## Electron affinity and minimum direct gap of films that contain oxygen

This table holds the electron affinity and minimum direct gap that I calculated for 12 films that contain oxygen. The calculations were done with HSE06@PBE in GPAW. I took the crystal structures from a previous relaxation with PBE.

```
crystal        crystal structure    film  electron affinity (eV)  minimum direct gap (eV)
TaNO(010)                 P2_1/c   7.6 Å                   2.265                    1.802
BaO(110)               rock salt   6.0 Å                   1.426                    2.238
In2O3(10-11)                R-3c   6.9 Å                   6.214                    2.852
SnSiO4(100)              P-42_1m   6.8 Å                   5.352                    3.703
SrO(001)               rock salt  13.0 Å                   1.042                    3.810
HfSiO4(010)                 Cmmm   6.6 Å                   4.624                    3.970
Ta2O5(100)                  Cmmm   9.7 Å                   3.231                    4.255
RbAlO2(010)               Pna2_1  11.9 Å                   1.459                    4.389
LaYO3(11-20)                P3m1   9.5 Å                   1.099                    4.420
LaLuO3(11-20)               P3m1   7.5 Å                   1.127                    4.647
ZnWO4(001)                  P2/c   7.5 Å                   4.248                    4.772
MgSiO3(001)                 Pnma   9.7 Å                   2.882                    5.210
```

No clear connection between the electron affinity and the minimum direct gap shows up in these results. The largest value of minimum direct gap in this set, 5.210 eV, is that of MgSiO3(001). The smallest, 1.802 eV, is that of TaNO(010).